The table below contains 14 cadmium-doped crystals. For each of them it gives the maximum atomic spin moment and maximum gap near the Fermi level, which were calculated with LDA using CP2K. Structural relaxation was done beforehand with r2SCAN, and the values here were calculated on those structures.

| crystal | crystal structure | defect | max. spin moment of an atom (μB) | max. gap near the Fermi level (eV) |
|---|---|---|---|---|
| AlGa2InO6 | R3 | Cd-doped, cell of 40 atoms | 0.15 | 2.0 |
| GaAl3N4 | Pm | Cd-doped, cell of 32 atoms | 0.44 | 3.0 |
| InAgO2 | R-3m | Cd-doped, cell of 28 atoms | 0.08 | 0.3 |
| ZrO2 | P2_1/c | Cd-doped, cell of 24 atoms | 0.46 | 3.4 |
| NaBiF4 | R-3m | Cd-doped, cell of 24 atoms | 0.08 | 4.4 |
| MgGa2SiN4 | I-42m | Cd-doped, cell of 40 atoms | 0.16 | 2.5 |
| ZnAl2O4 | spinel | Cd-doped, cell of 56 atoms | 0.13 | 3.3 |
| TiAl2O5 | Cmcm | Cd-doped, cell of 48 atoms | 0.22 | 2.6 |
| YGaO3 | P6_3cm | Cd-doped, cell of 30 atoms | 0.19 | 2.7 |
| Zn2GaNO2 | Cmc2_1 | Cd-doped, cell of 36 atoms | 0.34 | 0.6 |
| AlS | – | Cd-doped, sheet, cell of 36 atoms | 0.27 | 1.5 |
| ScAl2GaN4 | Pm | Cd-doped, cell of 32 atoms | 0.18 | 2.8 |
| LaGaO3 | R-3c | Cd-doped, cell of 30 atoms | 0.12 | 3.0 |
| Al2InN3 | P3m1 | Cd-doped, cell of 36 atoms | 0.45 | 0.8 |

Averaged over the 5 crystals that contain nitrogen, the maximum atomic spin moment is 0.31 μB. For the remaining crystals the mean is 0.19 μB. Knowing the maximum atomic spin moment of a crystal in this set does not tell you much about its maximum gap near the Fermi level.